Crystals of space group Imma that contain oxygen and their maximum atomic spin moments

This section reports the maximum atomic spin moments of 12 crystals of space group Imma that contain oxygen. The values were computed at the r2SCAN level using VASP 6.6.1. The geometries used here come from an earlier relaxation with PBE+U. The mean atomic mass is determined by the formula and does not depend on the calculations.

```
crystal   max. spin moment of an atom (μB)  mean atomic mass (u)
Cr2PtO4                               3.68                    52
LiMnIrO4                              3.81                    45
ZrMnAgO4                              3.76                    45
TiInFeO4                              3.66                    40
NaCrSnO4                              2.93                    37
CrAlCdO4                              2.93                    36
LiMnRhO4                              3.02                    33
MnAlNiO4                              4.11                    29
NaMnNiO4                              2.94                    29
VAlNiO4                               1.77                    29
NaMnFeO4                              4.10                    28
LiMnCoO4                              2.94                    26
```

The maximum atomic spin moment ranges from 1.77 μB for VAlNiO4 to 4.11 μB for MnAlNiO4. No clear trend connects the mean atomic mass with the maximum atomic spin moment here. Down the group, the maximum atomic spin moment rises at each step: LiMnCoO4 2.94 μB, LiMnRhO4 3.02 μB, LiMnIrO4 3.81 μB.